The band gap and mean nearest-neighbour distance of crystals of four elements

For 13 crystals of four elements I calculated the band gap and mean nearest-neighbour distance with BLYP, using SIESTA 5.4.2, and the following table sets out the results. As a rule, the band gaps I get from BLYP are smaller than those measured.

| crystal | band gap (eV) | mean nearest-neighbour distance (Å) |
|---|---|---|
| Mg3ZnSi4N8 (P1) | 3.62 | 1.8545 |
| ScAl2GaN4 (Pm) | 3.05 | 1.9536 |
| BaSrTi2O6 (I4mm) | 1.80 | 2.0833 |
| ZrTiPb2O6 (R3m) | 2.79 | 2.0892 |
| HfTi2Pb3O9 (Cmmm) | 2.21 | 2.1428 |
| CaHf2PbO6 (Pmm2) | 3.09 | 2.1450 |
| NaLaSn2O6 (I-42m) | 0.97 | 2.2133 |
| TaPb2BiO6 (P4/mmm) | 0.00 | 2.2727 |
| TaNb3C2N2 (Pmm2) | 0.00 | 2.2764 |
| CaMgCuS3 (P-62m) | 0.00 | 2.4562 |
| Ti3TaNbRu5 (Pm) | 0.00 | 2.7060 |
| ScTaPd2Pb2 (R3m) | 0.42 | 2.7805 |
| Cs2MnSnTe4 (Fddd) | 0.37 | 3.1288 |

Of the crystals in the table, Cs2MnSnTe4 has the largest mean nearest-neighbour distance (3.1288 Å) and Mg3ZnSi4N8 the smallest (1.8545 Å). If I compare two crystals from the table, the one with the larger band gap more often than not has the smaller mean nearest-neighbour distance. I would point to ScTaPd2Pb2 and TaPb2BiO6 as a case that goes against this. Although ScTaPd2Pb2 has the larger band gap (0.42 eV, compared with 0.00 eV), its mean nearest-neighbour distance (2.7805 Å) is larger than that of TaPb2BiO6 (2.2727 Å). Another exception I want to point out is CaHf2PbO6 against BaSrTi2O6: CaHf2PbO6 has the larger band gap (3.09 eV versus 1.80 eV), but its mean nearest-neighbour distance of 2.1450 Å is larger than the 2.0833 Å of BaSrTi2O6.